### Summary of lattice parameter b and lattice parameter a in crystals of space group Pnma that contain platinum

MACE-MPA-0 calculations in MACE give the lattice parameter b and lattice parameter a shown below for 7 crystals of space group Pnma that contain platinum. The column of mean atomic mass needs no calculation, since the formula fixes it.

```
crystal  mean atomic mass (u)  b (Å)  a (Å)
YPt                       142  4.488  7.110
Pt2Si                     139  3.730  6.249
HfPtSi                    134  3.934  6.551
PtGe                      134  3.792  5.709
PtSi                      112  3.596  5.557
ZrPtSi                    105  3.927  6.639
TiPtSi                     90  3.850  6.341
```

The lattice parameter b spans from 3.596 Å for PtSi to 4.488 Å for YPt. Where the lattice parameter b is larger, the lattice parameter a is usually larger too. This does not hold for HfPtSi and ZrPtSi. Although HfPtSi has the larger lattice parameter b (3.934 Å against 3.927 Å), its lattice parameter a of 6.551 Å is smaller than the 6.639 Å of ZrPtSi. The series TiPtSi 3.850 Å, ZrPtSi 3.927 Å, HfPtSi 3.934 Å shows a lattice parameter b that rises at every step down the group.